# Results for the densities of states near the Fermi level of crystals that contain boron

For 7 crystals that contain boron, the densities of states near the Fermi level were computed at the PBEsol level with VASP. The values are given in the table. The geometries were taken from an earlier relaxation with LDA. Values of the mean atomic mass were taken from the formula of each crystal rather than from the calculations.

```
crystal          DOS within 0.2 eV of the Fermi level (states/eV per atom)  mean atomic mass (u)
Fe3CoB2 (Fmm2)                                                       0.722                    41
Co2B (I4/mcm)                                                        1.053                    43
Mo2B (I4/mcm)                                                        0.677                    68
WB (I4_1/amd)                                                        0.299                    97
In2BSb3 (I-4m2)                                                      0.127                   101
W2B (I4/mcm)                                                         0.564                   126
Re2B (I4/mcm)                                                        0.417                   128
```

Of the crystals listed, Co2B had the highest density of states near the Fermi level (1.053 states/eV per atom) and In2BSb3 the lowest (0.127 states/eV per atom). Crystals with a higher mean atomic mass mostly showed a lower density of states near the Fermi level. The comparison of W2B with WB ran counter to this: a mean atomic mass of 126 u against 97 u came with a density of states near the Fermi level of 0.564 states/eV per atom against 0.299 states/eV per atom, so the density of states near the Fermi level of W2B was higher.